**Computed electron affinity and minimum direct gap for films with (11-20) faces that contain sulfur**

The table lists electron affinity and minimum direct gap for 9 films with (11-20) faces that contain sulfur. We compute all values with HSE06 in VASP. The structures come from an earlier relaxation with PBE, a different method from the one used here.

| crystal | crystal structure | film | electron affinity (eV) | minimum direct gap (eV) |
|---|---|---|---|---|
| Li4SeS(11-20) | R-3m | 4.2 Å | 1.7 | 4.189 |
| ZnBe3Te2S2(11-20) | R3m | 7.7 Å | 3.0 | 3.445 |
| Mg2SeS(11-20) | P3m1 | 8.3 Å | 3.0 | 3.965 |
| ScAgS2(11-20) | R3m | 3.8 Å | 3.4 | 3.133 |
| Cd2HgSeS2(11-20) | P3m1 | 4.3 Å | 3.7 | 2.610 |
| SnPbSeS(11-20) | R3m | 6.4 Å | 3.8 | 1.247 |
| CdHgSeS(11-20) | R3m | 4.3 Å | 3.8 | 2.418 |
| Cd3TeSeS(11-20) | P3m1 | 8.8 Å | 4.0 | 2.156 |
| Hg3TeSeS(11-20) | P3m1 | 8.9 Å | 4.4 | 1.341 |

The table shows the minimum direct gap mostly running against the electron affinity: larger electron affinity, smaller minimum direct gap. Compare Cd3TeSeS(11-20) with SnPbSeS(11-20): the electron affinity of Cd3TeSeS(11-20) is larger (4.0 eV against 3.8 eV), and still its minimum direct gap is larger, at 2.156 eV against 1.247 eV. Among these crystals, Li4SeS(11-20) shows the largest minimum direct gap (4.189 eV), while SnPbSeS(11-20) shows the smallest (1.247 eV).